All values in the table come from PBEsol calculations in VASP 6.6.1, and they cover the minimum optical phonon frequency, density, mean nearest-neighbour distance and Fermi velocity of 6 crystals of three elements.

| crystal | structure | min. optical phonon at Γ (cm⁻¹) | density (g/cm³) | mean nearest-neighbour distance (Å) | mean Fermi velocity (×10⁵ m/s) |
|---|---|---|---|---|---|
| Mn2CoPt | P4/mmm | 149.73 | 11.745 | 2.520 | 3.44 |
| MnNi2Ge | Heusler | 138.23 | 8.705 | 2.476 | 4.00 |
| BeAgPt2 | Heusler | 116.71 | 15.108 | 2.626 | 9.65 |
| MgCuO2 | R3m | 111.14 | 4.322 | 1.938 | 1.91 |
| AlCuRh2 | P4/mmm | 95.07 | 9.602 | 2.553 | 2.76 |
| Sb2CS | R3m | 36.78 | 5.912 | 2.320 | 7.72 |

Crystals with a higher density mostly have a larger mean nearest-neighbour distance as well, though not in every case. Against this, Mn2CoPt has a higher density than AlCuRh2 (11.745 g/cm³ against 9.602 g/cm³), while its mean nearest-neighbour distance is smaller: 2.520 Å against 2.553 Å. Looking at density, BeAgPt2 comes out highest at 15.108 g/cm³ and MgCuO2 lowest at 4.322 g/cm³.